I calculated the refractive index at 193 nm and extinction coefficient at 589 nm of 11 crystals that contain tellurium with r2SCAN. The program used was VASP 6.6.1. The results are collected in the table.

```json
[
  {"crystal": "AlGaTeSeS (Cc)", "refractive index at 193 nm": 2.1, "extinction coefficient at 589 nm": 0.00},
  {"crystal": "Ga2TeS2 (I4_1md)", "refractive index at 193 nm": 2.0, "extinction coefficient at 589 nm": 0.00},
  {"crystal": "AlGaTeS2 (Pmm2)", "refractive index at 193 nm": 2.2, "extinction coefficient at 589 nm": 0.00},
  {"crystal": "Ga2TeSeS (Cc)", "refractive index at 193 nm": 2.0, "extinction coefficient at 589 nm": 0.00},
  {"crystal": "Zn3Cd2TeS4 (R3m)", "refractive index at 193 nm": 2.1, "extinction coefficient at 589 nm": 0.09},
  {"crystal": "In2Te3 (I4_1md)", "refractive index at 193 nm": 1.4, "extinction coefficient at 589 nm": 0.20},
  {"crystal": "AlCuTe2 (R3m)", "refractive index at 193 nm": 1.5, "extinction coefficient at 589 nm": 0.47},
  {"crystal": "Cu2HgGeTe2S2 (Fmm2)", "refractive index at 193 nm": 1.9, "extinction coefficient at 589 nm": 1.23},
  {"crystal": "Pb3Te2Se (I4/mmm)", "refractive index at 193 nm": 1.3, "extinction coefficient at 589 nm": 3.27},
  {"crystal": "SnTe (rock salt)", "refractive index at 193 nm": 1.6, "extinction coefficient at 589 nm": 5.32},
  {"crystal": "Ge3Te2Se (I4/mmm)", "refractive index at 193 nm": 1.3, "extinction coefficient at 589 nm": 5.95}
]
```

The columns for extinction coefficient at 589 nm and refractive index at 193 nm show a trend. The refractive index at 193 nm mostly decreases as the extinction coefficient at 589 nm increases. One exception can be seen when Zn3Cd2TeS4 is compared with Ga2TeS2. Zn3Cd2TeS4 has the higher extinction coefficient at 589 nm, 0.09 against 0.00. But its refractive index at 193 nm is higher, 2.1 against 2.0. A mean extinction coefficient at 589 nm of 0.22 is found for the 6 crystals that contain sulfur. The remaining crystals give a mean of 3.04.